We consider 11 crystals of space group Pm-3m. Their bulk modulus, entropy at 298 K, static permittivity and electronic permittivity were calculated at the PBEsol level with VASP and are listed in the table.

| crystal | bulk modulus (GPa) | entropy at 298 K (J/(K·mol of atoms)) | static relative permittivity | electronic relative permittivity |
|---|---|---|---|---|
| CsRb3Cl4 | 16 | 49.37 | 5.9 | 2.420 |
| Na4IBr3 | 20 | 45.23 | 7.6 | 3.070 |
| Na8Se3S | 27 | 35.62 | 7.1 | 3.868 |
| K4ICl3 | 16 | 47.02 | 7.2 | 2.510 |
| Sr3CaSe4 | 47 | 39.56 | 12.8 | 5.528 |
| Ba3SrCl8 | 35 | 40.12 | 7.8 | 3.042 |
| Sr3CaS4 | 55 | 32.83 | 12.9 | 4.957 |
| Ba4SeS3 | 45 | 41.14 | 15.2 | 5.124 |
| Li8TeS3 | 37 | 22.70 | 8.1 | 4.299 |
| Sr3CaO4 | 98 | 26.93 | 59.0 | 3.891 |
| Cs3RbCl4 | 15 | 51.74 | 6.3 | 2.473 |

Crystals with a higher entropy at 298 K tend to have a lower bulk modulus, although the trend is not strict. Ba4SeS3 runs against this trend. Its entropy at 298 K is higher than that of Na8Se3S (41.14 J/(K·mol of atoms) against 35.62 J/(K·mol of atoms)), yet its bulk modulus is higher (45 GPa against 27 GPa). The highest entropy at 298 K in the table belongs to Cs3RbCl4 (51.74 J/(K·mol of atoms)), and the lowest to Li8TeS3 (22.70 J/(K·mol of atoms)).